For 15 crystals of space group I-42d, the minimum optical phonon frequency and formation energy were calculated with r2SCAN using the unnamed plane-wave code, and the results are given in the table.

| crystal | min. optical phonon at Γ (cm⁻¹) | formation energy (eV/atom) |
|---|---|---|
| AlAuS2 | -50.48 | -0.73 |
| InAuTe2 | 15.76 | -0.30 |
| GaAuTe2 | 19.65 | -0.27 |
| MgGeBi2 | 26.93 | 0.04 |
| MgHgSe2 | 27.99 | -0.85 |
| AlAgTe2 | 31.82 | -0.44 |
| In2BiAs | 33.39 | -0.22 |
| MgHgS2 | 34.57 | -0.94 |
| SiPbAs2 | 36.65 | -0.02 |
| GePbAs2 | 38.10 | 0.05 |
| AlGaBi2 | 40.00 | -0.01 |
| ScCuSe2 | 51.09 | -1.15 |
| GaCuSe2 | 65.43 | -0.58 |
| MgGeAs2 | 76.94 | -0.36 |
| MgGeN2 | 258.69 | -0.71 |

Within this set, the minimum optical phonon frequency cannot be inferred from the formation energy, as no clear trend connects the two. Values of the minimum optical phonon frequency range from -50.48 cm⁻¹ for AlAuS2 to 258.69 cm⁻¹ for MgGeN2.

Imaginary frequencies are given as negative values in the table. Their presence shows that the structure is unstable in this form.